## Computed electron affinity, ionisation energy and minimum direct gap for films with (110) faces

The electron affinity, ionisation energy and minimum direct gap shown here for 8 films with (110) faces were not measured but calculated, with PBE0@PBE as implemented in GPAW 26.7.0. These calculations were performed on structures relaxed in advance with PBE.

| crystal | crystal structure | film | electron affinity (eV) | ionisation energy (eV) | minimum direct gap (eV) |
|---|---|---|---|---|---|
| HfSiO4(110) | F-43m | 8.7 Å | 4.304 | 7.54 | 3.3 |
| ZnTe(110) | zinc blende | 8.7 Å | 2.877 | 6.14 | 3.3 |
| C(110) | diamond | 12.6 Å, H-capped | 0.516 | 3.92 | 3.4 |
| ZnO(110) | zinc blende | 4.9 Å | 3.910 | 7.81 | 3.9 |
| CaO(110) | rock salt | 13.7 Å | 0.949 | 5.30 | 4.4 |
| Cd2As2O7(110) | C2/m | 16.7 Å | 4.792 | 8.97 | 4.5 |
| LiAgSi4N6(110) | – | 9 Å, Ag at the surface | 2.078 | 6.08 | 4.9 |
| SiO2(110) | I-4 | 18.8 Å | 3.482 | 9.91 | 6.5 |

A tendency was apparent for the electron affinity to be larger in crystals whose ionisation energy was higher. An exception to this tendency was SiO2(110): its ionisation energy was higher than that of HfSiO4(110) (9.91 eV against 7.54 eV), yet its electron affinity was smaller (3.482 eV against 4.304 eV). The highest ionisation energy in the table was found for SiO2(110) (9.91 eV), the lowest for C(110) (3.92 eV).